### Computed maximum atomic spin moment and gap between filled and empty levels for a set of point defects in crystals that contain oxygen

This table gives maximum atomic spin moment and gap between filled and empty levels for 15 point defects in crystals that contain oxygen. The values are not measured. They were calculated with RPBE, using SIESTA 5.4.2. The crystal structures were relaxed beforehand with a different method, r2SCAN.

| crystal | crystal structure | defect | max. spin moment of an atom (μB) | gap between filled and empty levels (eV) |
|---|---|---|---|---|
| BiFeO3 | R3c | Co-doped, cell of 30 atoms | 3.80 | 0.00 |
| NiSbO3 | R3 | Sb-on-Ni antisite (site 1 of 2), cell of 40 atoms | 1.44 | 0.00 |
| Zr3HfO8 | Pmm2 | V-doped, cell of 24 atoms | 0.93 | 0.18 |
| Ge2SnO6 | C2/c | V-doped, cell of 36 atoms | 0.92 | 0.32 |
| Zr2HfTiO8 | I-4 | Hf vacancy, cell of 47 atoms | 0.75 | 0.42 |
| SiGeSn2O8 | P2 | Sn vacancy (site 1 of 2), cell of 47 atoms | 0.66 | 0.00 |
| AlInCdO4 | Imma | N-doped, cell of 28 atoms | 0.61 | 0.00 |
| Ba2LaTaO6 | R-3 | Ta interstitial, cell of 31 atoms | 0.49 | 0.28 |
| RbNa2BO3 | Pmmn | Si-doped, cell of 28 atoms | 0.45 | 1.15 |
| GeSnO4 | Pc | Al-doped, cell of 24 atoms | 0.45 | 0.29 |
| NaNO3 | R-3c | N interstitial, cell of 31 atoms | 0.33 | 0.91 |
| SrLaAlO4 | I4mm | Pb-doped, cell of 35 atoms | 0.26 | 0.22 |
| LaYTa2O8 | C2 | Cu interstitial, cell of 25 atoms | 0.17 | 0.07 |
| KAgO2 | Cmcm | 25% Sr | 0.16 | 0.00 |
| ScAlO3 | R3c | H interstitial, cell of 71 atoms | 0.11 | 0.00 |

In this table, the gap between filled and empty levels and the maximum atomic spin moment show no clear relation.